Calculated formation energy, mean nearest-neighbour distance and shear modulus for crystals that contain silicon

All 17 crystals that contain silicon in the table were calculated in SevenNet with SevenNet-0, and the formation energy, mean nearest-neighbour distance and shear modulus given are the resulting values.

| crystal | formation energy (eV/atom) | mean nearest-neighbour distance (Å) | shear modulus (GPa) |
|---|---|---|---|
| Cu4SiGeTe6 (Cm) | -0.1187 | 2.57 | 8 |
| TiSi3Ge4 (P-43m) | 0.1555 | 2.45 | 12 |
| SnSiO4 (P2_1) | -2.0891 | 1.74 | 15 |
| SiGeSnO6 (P1) | -1.9531 | 1.71 | 20 |
| Cd4SiSnO8 (C2/m) | -1.4846 | 2.00 | 39 |
| VNiSi (half-Heusler) | -0.3364 | 2.37 | 39 |
| CoPdSi2 (P2_1) | -0.5092 | 2.36 | 41 |
| Mg2In2CdSiO8 (Cm) | -2.0422 | 1.95 | 42 |
| SiCO4 (P2_1) | -1.8405 | 1.43 | 43 |
| Hf3Co4Ni2Si6 (F222) | -0.7905 | 2.37 | 47 |
| LiCoIrSi (F-43m) | -0.5408 | 2.47 | 58 |
| TiNbSi2Ge2 (C2) | -0.4878 | 2.62 | 58 |
| W2Si3Ge (C2/m) | -0.2969 | 2.63 | 59 |
| Al2In2SiO8 (C2/m) | -2.2537 | 1.88 | 62 |
| TaVSi4 (C2/m) | -0.3854 | 2.59 | 64 |
| Mg2SiGeO6 (Cm) | -2.4789 | 1.76 | 65 |
| Hf2SiN4 (Cc) | -1.3974 | 1.88 | 78 |

A larger mean nearest-neighbour distance tends to go with a higher formation energy, although not in every case. One exception is TiNbSi2Ge2 against TiSi3Ge4: TiNbSi2Ge2 has the larger mean nearest-neighbour distance (2.62 Å against 2.45 Å), yet its formation energy is lower, at -0.4878 eV/atom compared with 0.1555 eV/atom. Al2In2SiO8 and SiCO4 go against the tendency as well. With 1.88 Å, Al2In2SiO8 has the larger mean nearest-neighbour distance (the figure for SiCO4 is 1.43 Å), but at -2.2537 eV/atom its formation energy is lower than that of SiCO4, -1.8405 eV/atom. W2Si3Ge has the largest mean nearest-neighbour distance in the table, at 2.63 Å, while SiCO4 has the smallest mean nearest-neighbour distance, at 1.43 Å.